The table lists density and lattice parameter a for 6 crystals of space group P-42m that contain antimony, calculated with PBE in Quantum ESPRESSO. The column of mean atomic mass follows directly from each formula.

| crystal | density (g/cm³) | a (Å) | mean atomic mass (u) |
|---|---|---|---|
| Ga2InSbN4 | 6.174 | 4.83 | 54 |
| MgZn5Sb4 | 5.294 | 6.35 | 84 |
| In4Sb2AsP | 5.222 | 6.35 | 101 |
| Ga4Sb2AsP | 5.032 | 5.91 | 79 |
| Ga4SbAs2P | 4.950 | 5.80 | 73 |
| Al2GaInSb4 | 4.769 | 6.33 | 91 |

A higher mean atomic mass tends to go with a larger lattice parameter a. Al2GaInSb4 and MgZn5Sb4 break the pattern. The mean atomic mass of Al2GaInSb4 is higher (91 u against 84 u), but its lattice parameter a is smaller (6.33 Å against 6.35 Å).